## Formation energy, mean nearest-neighbour distance and elastic constant C12 across crystals of three elements

Here are 17 crystals of three elements, each with its formation energy, mean nearest-neighbour distance and elastic constant C12. The numbers come from calculations with rev-vdW-DF2, run in CP2K.

| crystal | structure | formation energy (eV/atom) | mean nearest-neighbour distance (Å) | C12 (GPa) |
|---|---|---|---|---|
| HfTaGe2 | P4/mmm | -0.24 | 2.6669 | 148 |
| TaWTe4 | P-6m2 | -0.12 | 2.7898 | 35 |
| Pb2TeS | P4/mmm | -0.49 | 3.1821 | 45 |
| TaW2Mo | F-43m | -0.11 | 2.7622 | 175 |
| Cd2TeS | P4/mmm | -0.38 | 2.9199 | 50 |
| MoSnTe4 | P3m1 | 0.05 | 2.8933 | 18 |
| HfMoS4 | P-6m2 | -1.27 | 2.4819 | 71 |
| Pt2SnS6 | P-31m | -0.55 | 2.4331 | 43 |
| Hg5Te4Se | I4/mmm | -0.12 | 2.9699 | 46 |
| HfTaC2 | P4/mmm | -0.98 | 2.2578 | 189 |
| Sc3GaGe | Pm-3m | -0.16 | 2.7062 | 3 |
| Li2InAg | F-43m | -0.28 | 2.8516 | 41 |
| HfSnS4 | P-3m1 | -1.10 | 2.5822 | 30 |
| SiSeS | P3m1 | -0.48 | 2.3947 | 42 |
| PtSnS4 | P3m1 | -0.47 | 2.5136 | 44 |
| PtSnS4 | P-3m1 | -0.45 | 2.5099 | 45 |
| Ca3Te2Se | P-6m2 | -1.77 | 3.1020 | 26 |

Of all the crystals here, HfTaC2 has the highest elastic constant C12, at 189 GPa. Sc3GaGe has the lowest, at 3 GPa. There is no clear link between the elastic constant C12 and the mean nearest-neighbour distance in these crystals. Crystals that contain tantalum number 4 here. They have a mean elastic constant C12 of 137 GPa, while the others have one of 39 GPa.